# Nitrogen-doped crystals that contain oxygen: density of states near the Fermi level, change in volume per atom, substitution energy and distance to the site's neighbours

This brief covers 9 nitrogen-doped crystals that contain oxygen. The density of states near the Fermi level, change in volume per atom, substitution energy and distance to the site's neighbours in the table come from my PBEsol calculations in Quantum ESPRESSO.

```
crystal  crystal structure                                                              defect  DOS within 0.4 eV of the Fermi level (states/eV per atom)  change in volume (%)  substitution energy (eV)  mean distance to neighbours (Å)
LiInO               P4/mmm                                           N-doped, cell of 24 atoms                                                       0.22                  0.87                      4.25                           2.1675
VO2               P4_2/mnm                                           N-doped, cell of 24 atoms                                                       0.54                  0.14                      3.12                           1.8505
NbRuO4                Cmmm                                           N-doped, cell of 24 atoms                                                       0.63                  0.15                      2.67                           1.9478
LaO              rock salt                                           N-doped, cell of 32 atoms                                                       0.44                  0.55                      2.66                           2.5403
CuO               wurtzite                                           N-doped, cell of 36 atoms                                                       1.00                 -0.24                      2.39                           1.8304
IrRuO4                Cmmm  N-doped, −1.5% biaxial strain in the (100) plane, cell of 24 atoms                                                       0.48                  0.08                      1.92                           1.9037
TiRu3O8               Cmmm                                           N-doped, cell of 24 atoms                                                       0.57                 -0.10                      1.75                           1.8755
IrO2                  Pa-3                                           N-doped, cell of 24 atoms                                                       0.55                 -0.11                      1.65                           1.9368
HfSiO               P4/nmm                                           N-doped, cell of 24 atoms                                                       0.15                 -0.13                      1.51                           2.2801
```

I see a tendency for a higher density of states near the Fermi level to go with a smaller distance to the site's neighbours. It is not without exceptions. N-doped NbRuO4 and N-doped VO2 do not fit the tendency. With 0.63 states/eV per atom against 0.54 states/eV per atom, N-doped NbRuO4 has the higher density of states near the Fermi level, while its distance to the site's neighbours of 1.9478 Å is larger than the 1.8505 Å of N-doped VO2. For distance to the site's neighbours, the range runs from 1.8304 Å for N-doped CuO up to 2.5403 Å for N-doped LaO. Neutral defects only. The energies assume atoms are exchanged with the pure elements.